Comparing degree of spin polarisation near the Fermi level, Fermi velocity, bulk modulus and net spin moment per atom among crystals that contain manganese

The table below lists the calculated degree of spin polarisation near the Fermi level, Fermi velocity, bulk modulus and net spin moment per atom of 6 crystals that contain manganese, obtained with PBEsol in the unnamed plane-wave code.

| crystal | degree of spin polarisation (%) | mean Fermi velocity (×10⁵ m/s) | bulk modulus (GPa) | net moment per atom (μB) |
|---|---|---|---|---|
| MnPd3 (Cu3Au type) | 1.6 | 3.2 | 180.4 | 1.120 |
| Mn2NiPd (P4/mmm) | 45.5 | 4.3 | 165.2 | 2.161 |
| MnPtSb (half-Heusler) | 84.0 | 7.7 | 130.4 | 1.336 |
| MnAl3 (Cu3Au type) | 39.1 | 4.3 | 117.1 | 0.506 |
| MnPdSb (half-Heusler) | 61.8 | 7.9 | 111.9 | 1.350 |
| MnCuSb (half-Heusler) | 32.7 | 5.6 | 89.6 | 1.411 |

There is a general trend for the bulk modulus to be lower where the Fermi velocity is higher. MnPtSb does not fit this tendency: its Fermi velocity is higher than that of MnAl3 (7.7 ×10⁵ m/s against 4.3 ×10⁵ m/s), yet its bulk modulus is higher (130.4 GPa against 117.1 GPa).